## Computed minimum optical phonon frequency, maximum zone-centre phonon frequency without LO shift and density of selected crystals of three elements

The data set contains 11 crystals of three elements. For each, the minimum optical phonon frequency, maximum zone-centre phonon frequency without LO shift and density were calculated with MACE-MPA-0+D3(BJ), using MACE.

```
crystal          min. optical phonon at Γ (cm⁻¹)  max. phonon at Γ, no LO shift (cm⁻¹)  density (g/cm³)
YGa2N3 (P3m1)                              -34.5                                696.95              5.5
Zn4Se3O (R3m)                              -90.4                                494.54              5.4
ScGa5N6 (R3)                               133.1                                658.93              5.6
VCu3Te4 (P-43m)                             56.9                                262.77              6.5
MgZnI4 (P2/m)                               43.4                                243.48              5.1
Al2InAs3 (C222)                             62.3                                350.35              4.4
NaTaSe3 (R3c)                              -34.1                                265.20              6.2
Bi2TeSe (P3m1)                              20.6                                167.19              8.2
LuScO3 (C2/m)                               93.0                                640.71              7.4
AlGaS3 (C2/m)                              -46.9                                386.62              3.4
BaSr4O5 (Immm)                              68.1                                426.07              5.3
```

Values of the maximum zone-centre phonon frequency without LO shift lie between 167.19 cm⁻¹, for Bi2TeSe, and 696.95 cm⁻¹, for YGa2N3. In this table, the maximum zone-centre phonon frequency without LO shift and the minimum optical phonon frequency show no clear relation. Averaged over the 3 crystals that contain gallium, the maximum zone-centre phonon frequency without LO shift is 580.83 cm⁻¹, while the remaining crystals average 356.29 cm⁻¹.

Where a phonon frequency in the table is negative, it should be read as an imaginary frequency. This indicates that the structure is unstable in the form considered.